This table covers 10 crystals of space group Pmm2 that contain chlorine. It shows lattice parameter a and density. Each value is a PBEsol result from the unnamed code.

| crystal | a (Å) | density (g/cm³) |
|---|---|---|
| Cs2Cd2Br3Cl3 | 5.348 | 4.5 |
| Cs2Pb2IBr2Cl3 | 5.576 | 4.5 |
| Cs2Pb2Br3Cl3 | 5.745 | 4.5 |
| CsRbPb2IBr2Cl3 | 5.563 | 4.3 |
| Rb2Pb2IBr2Cl3 | 5.561 | 4.1 |
| NaLiAg2Cl4 | 3.856 | 4.0 |
| Cs2Sn2Br3Cl3 | 5.641 | 3.9 |
| CaTiAsCl | 4.373 | 3.6 |
| Cs2Ca2Br3Cl3 | 5.509 | 3.5 |
| Cs2Ba2Br3Cl3 | 5.965 | 3.4 |

In this table, density and lattice parameter a show no clear relation. Split the table in two. The 4 crystals that contain lead average 4.3 g/cm³ in density, the others 3.8 g/cm³.